### Calculated work function and mean nearest-neighbour distance of films with (101) faces

The following table holds calculated work function and mean nearest-neighbour distance for 6 films with (101) faces. The calculations used AM05 and were run in SIESTA.

```
crystal        crystal structure                    film  work function (eV)  mean nearest-neighbour distance (Å)
TaP4(101)                 P4/mmm                  10.8 Å                 4.6                                2.263
Cu3SO2(101)                    –   8 Å, S at the surface                 5.4                                1.954
SrCo2As2(101)             I4/mmm                   3.8 Å                 4.3                                2.431
CuO(101)                       –   8 Å, O at the surface                 5.5                                1.865
NiRu(101)                 P4/mmm                  10.5 Å                 5.0                                2.497
Cu3SeO2(101)                   –  8 Å, Se at the surface                 5.1                                1.981
```

A larger mean nearest-neighbour distance is, for the most part, accompanied by a smaller work function. NiRu(101) and TaP4(101) depart from this pattern. The mean nearest-neighbour distance is larger for NiRu(101) (2.497 Å) than for TaP4(101) (2.263 Å), yet the work function of NiRu(101), at 5.0 eV, is larger than the 4.6 eV found for TaP4(101).